### Computed band gaps across crystals of space group R3

For 12 crystals of space group R3 I computed the band gaps with PW91 in FLEUR, and the results are collected in the table below. These calculations start from structures that had already been relaxed with PBE. The mean atomic mass is included for reference and follows from the formula, not from any calculation.

| crystal | mean atomic mass (u) | band gap (eV) |
|---|---|---|
| ScAl3O6 | 22.19 | 5.120 |
| Al3GaO6 | 24.67 | 4.569 |
| LaYScAlO6 | 39.57 | 4.505 |
| LaSc3O6 | 36.98 | 4.195 |
| Mg2HfGeO6 | 39.57 | 3.763 |
| Al3InO6 | 29.18 | 3.511 |
| ScAl2InO6 | 30.97 | 3.431 |
| MgTi2ZnO6 | 28.14 | 3.229 |
| ScAlGaInO6 | 35.25 | 3.177 |
| Sc2AlBiO6 | 42.19 | 2.615 |
| AlGaIn2O6 | 42.23 | 1.958 |
| Ru4Ge3Pb | 103.67 | 0.000 |

As a rough rule in this table, the mean atomic mass is lower for crystals whose band gap is larger, although not every pair follows it. This does not hold for LaYScAlO6 and MgTi2ZnO6: the band gap of LaYScAlO6 is larger (4.505 eV compared with 3.229 eV), but its mean atomic mass is higher, 39.57 u against 28.14 u. A further case that does not fit is Mg2HfGeO6 compared with ScAlGaInO6: even with the larger band gap of the two, 3.763 eV against 3.177 eV, Mg2HfGeO6 shows a higher mean atomic mass of 39.57 u, while ScAlGaInO6 sits at 35.25 u.